# Crystals that contain germanium and their effective electron mass and maximum zone-centre phonon frequency without LO shift

This covers 13 crystals that contain germanium. For each one the table gives effective electron mass and maximum zone-centre phonon frequency without LO shift, calculated with PBEsol in VASP 6.6.1.

| crystal | structure | electron mass (mₑ) | max. phonon at Γ, no LO shift (cm⁻¹) |
|---|---|---|---|
| HfPtGe | half-Heusler | 1.001 | 184 |
| HfGeO3 | cubic perovskite | 0.273 | 648 |
| HfGeO3 | R3m | 0.616 | 655 |
| Zr3GeO8 | P-4m2 | 0.351 | 689 |
| HfZn2GeO6 | R3 | 0.304 | 751 |
| Hf2GeSnO8 | P2/m | 0.349 | 783 |
| GeSnO4 | Cmmm | 0.185 | 786 |
| TiGe2SnO8 | Cmmm | 0.914 | 786 |
| Sr2HfGeO6 | Fm-3m | 0.371 | 839 |
| Y2HfGeO7 | Cm | 0.475 | 888 |
| Si2GeSnO8 | Pmmm | 0.295 | 913 |
| SiGeN2O | P2_1 | 0.424 | 985 |
| Al2SiGeO7 | Cm | 0.439 | 1101 |

The maximum zone-centre phonon frequency without LO shift ranges from 184 cm⁻¹ for HfPtGe to 1101 cm⁻¹ for Al2SiGeO7. I see no clear link between effective electron mass and maximum zone-centre phonon frequency without LO shift in this table. The mean maximum zone-centre phonon frequency without LO shift is 1000 cm⁻¹ for the 3 crystals that contain silicon. For all others it is 701 cm⁻¹.